Fermi velocity, net spin moment per atom and degree of spin polarisation near the Fermi level of crystals that contain nickel

Using FLEUR at the WC level, we obtained the Fermi velocity, net spin moment per atom and degree of spin polarisation near the Fermi level of 17 crystals that contain nickel, as listed below. Structural relaxation had been carried out beforehand with PBEsol.

```
crystal      structure  mean Fermi velocity (×10⁵ m/s)  net moment per atom (μB)  degree of spin polarisation (%)
LiNiO2            R-3m                             1.6                     0.250                            100.0
MnNiSb    half-Heusler                             8.1                     1.333                             94.5
CoNi              R-3m                             3.5                     1.126                             70.1
MnFeNiPt          P4mm                             2.2                     1.895                             67.9
Ni2PdPt            R3m                             2.8                     0.479                             62.2
NiCu              P3m1                             2.5                     0.203                             60.4
NiAgPt2           R-3m                             3.3                     0.263                             60.0
Co2NiCu            R3m                             3.3                     0.906                             59.1
Co2NiGe        Heusler                             2.2                     0.538                             56.1
FeNiPd            Imm2                             3.8                     1.246                             55.9
FeCoNi            P3m1                             2.4                     1.517                             55.4
CoNiGe2         P4/mmm                             3.8                     0.107                             34.6
MnGaNi2        Heusler                             4.1                     0.992                             31.0
AlCoNiRu         F-43m                             1.9                     0.442                             21.7
FeNi            P4/nmm                             3.0                     1.446                             13.7
Fe3Ni             Cmmm                             2.8                     1.879                              3.8
AlNiRhRu         F-43m                             2.2                     0.135                              1.6
```

Among the crystals listed, the highest degree of spin polarisation near the Fermi level is found for LiNiO2, at 100.0 %, while AlNiRhRu has the lowest, at 1.6 %. No clear relation between Fermi velocity and degree of spin polarisation near the Fermi level is apparent in this table.